**Substitution energy and density of states near the Fermi level for antimony-doped crystals that contain tin**

For 18 antimony-doped crystals that contain tin, substitution energy and density of states near the Fermi level were calculated with r2SCAN, using VASP 6.6.1.

```
crystal      crystal structure                      defect  substitution energy (eV)  DOS within 0.4 eV of the Fermi level (states/eV per atom)
NaLiSn4As4                P2/m  Sb-doped, cell of 30 atoms                     -0.06                                                       0.22
Pd5SnP                  P4/mmm  Sb-doped, cell of 28 atoms                      0.58                                                       0.42
SiGeSn2                    R3m  Sb-doped, cell of 28 atoms                      0.15                                                       0.17
SiGe3Sn2                  P3m1  Sb-doped, cell of 24 atoms                      0.62                                                       0.19
Si4GeSn2C5                  Cm  Sb-doped, cell of 36 atoms                      3.46                                                       0.09
Th2Sn3Bi3                 R-3m  Sb-doped, cell of 32 atoms                     -0.16                                                       0.56
Si5Ge2Sn                  P3m1  Sb-doped, cell of 32 atoms                      0.88                                                       0.15
Si2Ge5Sn                  P3m1  Sb-doped, cell of 32 atoms                      0.53                                                       0.17
GeSn                     P-3m1  Sb-doped, cell of 36 atoms                      0.14                                                       0.21
CoSn2                   I4/mcm  Sb-doped, cell of 24 atoms                      0.17                                                       0.49
IrSn2                 fluorite  Sb-doped, cell of 24 atoms                      0.04                                                       0.39
CuSn                 NiAs type  Sb-doped, cell of 32 atoms                      0.07                                                       0.31
Ag4SnBi                  F-43m  Sb-doped, cell of 24 atoms                      0.17                                                       0.32
Si7Ge3Sn2                 P3m1  Sb-doped, cell of 36 atoms                      0.59                                                       0.19
MgCu4Sn                  F-43m  Sb-doped, cell of 24 atoms                      0.29                                                       0.14
Si3Ge2Sn2C3               P3m1  Sb-doped, cell of 30 atoms                      1.60                                                       0.14
Hf2SnC                P6_3/mmc  Sb-doped, cell of 32 atoms                      0.14                                                       0.34
ZrNi4Sn                  F-43m  Sb-doped, cell of 24 atoms                      0.06                                                       0.77
```

The substitution energy is highest for Sb-doped Si4GeSn2C5, at 3.46 eV, and lowest for Sb-doped Th2Sn3Bi3, at -0.16 eV. A lower density of states near the Fermi level is mostly found in crystals whose substitution energy is higher. Compare Sb-doped Pd5SnP and Sb-doped GeSn: the substitution energy is higher for Sb-doped Pd5SnP (0.58 eV, against 0.14 eV), but the density of states near the Fermi level is higher (0.42 states/eV per atom, against 0.21 states/eV per atom). The tendency also fails for Sb-doped CoSn2 and Sb-doped NaLiSn4As4. With 0.17 eV against -0.06 eV, Sb-doped CoSn2 has the higher substitution energy, while its density of states near the Fermi level is higher: 0.49 states/eV per atom against 0.22 states/eV per atom. Among the 3 crystals that contain carbon, the mean substitution energy is 1.73 eV. Among the others it is 0.27 eV. The defects are neutral. Their energies refer to atoms exchanged with the pure elements.